Work function and density of states near the Fermi level for a set of films with (001) faces

Here are 12 films with (001) faces with their work function and density of states near the Fermi level, all calculated with r2SCAN+SOC in the unnamed code. The structures come from an earlier relaxation with PBE, not with the method used here.

| crystal | crystal structure | film | work function (eV) | DOS within 0.2 eV of the Fermi level (states/eV per atom) |
|---|---|---|---|---|
| HfN(001) | rock salt | 13.6 Å | 2.180 | 0.27 |
| In2Ni3Bi2(001) | C2/m | 15.7 Å | 3.927 | 0.51 |
| W(001) | bcc | 11.1 Å | 4.090 | 0.75 |
| W2Mo5(001) | C2/m | 5.2 Å | 3.702 | 1.16 |
| CuAuPd(001) | – | 12 Å, Cu at the surface | 4.387 | 0.36 |
| LiAuPd(001) | – | 12 Å, Li at the surface | 2.671 | 0.30 |
| HfTiN2(001) | Pmmn | 12.5 Å | 3.686 | 0.53 |
| AgAuPd(001) | – | 12 Å, Ag at the surface | 4.191 | 0.37 |
| Au2Pd(001) | – | 12 Å, Au at the surface | 5.180 | 0.41 |
| CoWP(001) | Pnma | 13.5 Å | 4.366 | 0.62 |
| Ta2NbGe6(001) | C222 | 13.6 Å | 4.459 | 0.56 |
| Cu2Sb(001) | P4/nmm | 6.1 Å | 4.848 | 0.35 |

Of all the crystals here, W2Mo5(001) comes out with the highest density of states near the Fermi level (1.16 states/eV per atom), while HfN(001) has the lowest (0.27 states/eV per atom). Here the work function and the density of states near the Fermi level seem unrelated, at least in any way the table makes clear. The mean density of states near the Fermi level is 0.84 states/eV per atom among the crystals that contain tungsten (there are 3) and 0.41 states/eV per atom among the others.